## Computed values of density and volume per atom in crystals that contain nickel

UPET 0.3.1 was used with PET-OMat-S to calculate density and volume per atom. The calculations cover 21 crystals that contain nickel. The table below gives the results. Mean atomic masses are taken from the chemical formulas. They are not outputs of the calculations.

| crystal | density (g/cm³) | volume per atom (Å³) | mean atomic mass (u) |
|---|---|---|---|
| FeNiB2 (P2_1/m) | 7.116 | 7.943 | 34.04 |
| NiSi2 (P4/mmm) | 4.846 | 13.120 | 38.29 |
| Al6CoNiCu2 (P3m1) | 4.741 | 14.241 | 40.66 |
| Mn2CoNiSi2 (P-3m1) | 6.871 | 11.427 | 47.28 |
| ZrNi2Si2 (I4/mmm) | 6.389 | 13.764 | 52.96 |
| Fe2Co3Ni3 (R-3m) | 8.627 | 11.177 | 58.07 |
| FeCo6Ni7 (P4/mmm) | 8.800 | 11.056 | 58.59 |
| Co5Ni4 (I4/mmm) | 9.061 | 10.780 | 58.83 |
| Ni2Pd2Si3Ge (Pm) | 7.198 | 14.047 | 60.89 |
| AlNi2Ag (Heusler) | 7.995 | 13.097 | 63.06 |
| Co3Ni3Mo2 (Pmmm) | 9.682 | 11.679 | 68.10 |
| CoNi2Pd (C2/m) | 9.741 | 12.050 | 70.68 |
| Co2NiAg (P4mm) | 9.395 | 12.568 | 71.11 |
| HfNiSi2Ge2 (F222) | 7.783 | 15.598 | 73.10 |
| FeCo5NiPt (Immm) | 10.734 | 11.685 | 75.54 |
| HfVNi4 (Pmmn) | 9.992 | 12.858 | 77.37 |
| NiPtSi2 (Pmc2_1) | 9.392 | 13.701 | 77.49 |
| Co3Ni2Pt (I4_1/amd) | 11.560 | 11.713 | 81.54 |
| NiPtSiGe (Pmn2_1) | 10.074 | 14.608 | 88.62 |
| Zn3Ni3AuPt (P-4m2) | 11.881 | 13.352 | 95.53 |
| Ni3Au5 (P4mm) | 15.848 | 15.205 | 145.12 |

Sorting by mean atomic mass gives a rough picture of the density. Crystals with a higher mean atomic mass mostly also have a higher density. Compare HfNiSi2Ge2 with Co5Ni4. The mean atomic mass is 73.10 u for HfNiSi2Ge2 and 58.83 u for Co5Ni4, so it is higher for HfNiSi2Ge2. The density is 7.783 g/cm³ for HfNiSi2Ge2 and 9.061 g/cm³ for Co5Ni4, which is lower for HfNiSi2Ge2. HfNiSi2Ge2 has the heavier atoms of the two, yet it is less dense than Co5Ni4. The reason is that its atoms take up more room. Its volume per atom is 15.598 Å³, against 10.780 Å³ for Co5Ni4. Of all crystals in the table, Ni3Au5 has the highest density, with 15.848 g/cm³. Al6CoNiCu2 has the lowest, with 4.741 g/cm³. Averaged over the 5 crystals that contain platinum, the density is 10.728 g/cm³. Averaged over the others, it is 8.380 g/cm³.